**Summary of calculated outward shift of the neighbours and maximum shift of a host atom in point defects in crystals that contain aluminium**

We calculated the outward shift of the neighbours and maximum shift of a host atom of 10 point defects in crystals that contain aluminium with PBEsol, using GPAW, and collect the results here.

```
crystal	crystal structure	defect	mean outward shift of neighbours (Å)	max. shift of a host atom (Å)
Y2AlSi2	Immm	Y-on-Al antisite, +1.5% biaxial strain in the (001) plane, cell of 35 atoms	0.099	0.103
Al8BiAs7	Pmm2	Al-on-As antisite (site 3 of 5), cell of 32 atoms	0.090	0.099
Ti3AlC	Pm-3m	C-on-Al antisite, cell of 35 atoms	0.012	0.079
Al5Co2	P6_3/mmc	Co vacancy (12-fold site), cell of 27 atoms	0.011	0.089
Ti3Al	P6_3/mmc	Ti vacancy, cell of 23 atoms	-0.021	0.116
TiAl3	I4/mmm	Al vacancy (site 2 of 2), cell of 35 atoms	-0.029	0.070
Al3SbAs2	P3m1	Al-on-Sb antisite, cell of 24 atoms	-0.040	0.116
AlAs	zinc blende	As vacancy, cell of 53 atoms	-0.224	0.224
Al3BAs4	R3m	As vacancy (site 4 of 4), cell of 31 atoms	-0.227	0.273
LaAlSi	I4_1md	Al-on-La antisite, cell of 30 atoms	-0.247	1.583
```

- Of all the crystals listed, the Y-on-Al antisite in Y2AlSi2 has the largest outward shift of the neighbours (0.099 Å) and the Al-on-La antisite in LaAlSi the smallest (-0.247 Å).
- As a rule, the maximum shift of a host atom is smaller where the outward shift of the neighbours is larger, with some exceptions.
- One exception is the Y-on-Al antisite in Y2AlSi2, with an outward shift of the neighbours of 0.099 Å and a maximum shift of a host atom of 0.103 Å, compared with the Al vacancy in TiAl3, with an outward shift of the neighbours of -0.029 Å and a maximum shift of a host atom of 0.070 Å. Its outward shift of the neighbours is larger, but its maximum shift of a host atom is larger.